Point defects in crystals that contain zirconium: defect formation energy, maximum shift of a host atom and outward shift of the neighbours

Here are 9 point defects in crystals that contain zirconium, each with its defect formation energy, maximum shift of a host atom and outward shift of the neighbours. The numbers come from calculations with PBEsol, run in the unnamed code.

```
crystal     crystal structure                                                defect  defect formation energy (eV)  max. shift of a host atom (Å)  mean outward shift of neighbours (Å)
Zr2Ti3                     Cm  Zr vacancy (next to 6 Ti and 6 Zr), cell of 29 atoms                          2.17                          0.784                                -0.079
BaZrS3                   Pnma                          Zr vacancy, cell of 39 atoms                          6.84                          1.887                                -0.292
ZrRe2                P6_3/mmc            Re vacancy (site 1 of 2), cell of 35 atoms                          2.91                          0.083                                -0.059
ZrHf2N4                  Cmcm   N vacancy (next to 3 Hf and 2 Zr), cell of 41 atoms                          2.71                          0.117                                 0.100
ZrTiN2                 P4/mmm                          Ti vacancy, cell of 31 atoms                          3.10                          0.122                                 0.122
SrZrTeO6                 P312                           O vacancy, cell of 26 atoms                          3.02                          0.384                                 0.092
Cs4ZrHfI12               R-3m            Cs vacancy (site 1 of 2), cell of 35 atoms                          4.14                          0.090                                -0.002
ZrHf3Nb4N8              P-6m2     Hf-on-Nb antisite (site 2 of 2), cell of 32 atoms                         -1.07                          0.025                                 0.025
Zr2HfTiSi4                 Pm                          Ti vacancy, cell of 31 atoms                          3.55                          0.078                                -0.039
```

For this set of crystals, the outward shift of the neighbours does not track the maximum shift of a host atom. At the top of the outward shift of the neighbours scale sits the Ti vacancy in ZrTiN2, with 0.122 Å. At the bottom sits the Zr vacancy in BaZrS3, with -0.292 Å. The defects carry no charge. Their energies refer to atoms exchanged with the pure elements.